Calculated Debye temperature and mean nearest-neighbour distance of crystals of four elements

Values of Debye temperature and mean nearest-neighbour distance are given for 17 crystals of four elements. All were calculated with SevenNet-0 in SevenNet.

```
crystal       structure  elastic Debye temperature (K)  mean nearest-neighbour distance (Å)
ZrTi2RuO8          Immm                         556.70                                1.993
ScNb2VB4             P1                         541.09                                2.094
Ta2Nb3C2N3         Amm2                         516.05                                2.250
Ca2TiNbO6          Pmm2                         474.81                                2.045
Sr2NbRuO6        P4/mmm                         461.26                                2.152
ZrNbCrN3           Imm2                         457.99                                2.134
BaHfSO2          P4/mmm                         403.06                                2.380
HfTa2NbO8          Pmmm                         376.60                                2.044
ZrHf2TiSi4           Pm                         372.83                                2.566
VNiRu2Si2        Pmc2_1                         335.80                                2.443
SiGeSn2O8            P1                         252.31                                1.773
CoPt3Si3Ge           Pm                         233.84                                2.394
Rb2CdHgF6         Fm-3m                         222.47                                2.453
Si2GeSn3S12          P1                         211.49                                2.245
Cu3Ag6Pd3Sn4         Cm                         170.78                                2.810
La4SnPb3O4         I4mm                         161.89                                2.648
ZnCd3Te2Se2        Cmm2                         160.63                                2.638
```

The highest Debye temperature in the table belongs to ZrTi2RuO8 (556.70 K), the lowest Debye temperature to ZnCd3Te2Se2 (160.63 K). Crystals with a larger mean nearest-neighbour distance tend to have a lower Debye temperature. Against the trend, Ta2Nb3C2N3, although its mean nearest-neighbour distance (2.250 Å) is larger than that of SiGeSn2O8 (1.773 Å), has a Debye temperature of 516.05 K, which is higher than the 252.31 K of SiGeSn2O8. Mean nearest-neighbour distance: 2.566 Å (ZrHf2TiSi4) against 2.245 Å (Si2GeSn3S12). Debye temperature: 372.83 K (ZrHf2TiSi4) against 211.49 K (Si2GeSn3S12). Here too the mean nearest-neighbour distance of ZrHf2TiSi4 is larger and its Debye temperature is higher, contrary to the tendency. For BaHfSO2 and CoPt3Si3Ge, the mean nearest-neighbour distance is 2.380 Å and 2.394 Å respectively, nearly the same, whereas the Debye temperature is 403.06 K and 233.84 K.

Calculations of this kind do not show whether all of these crystals can be made. Some exist only on paper.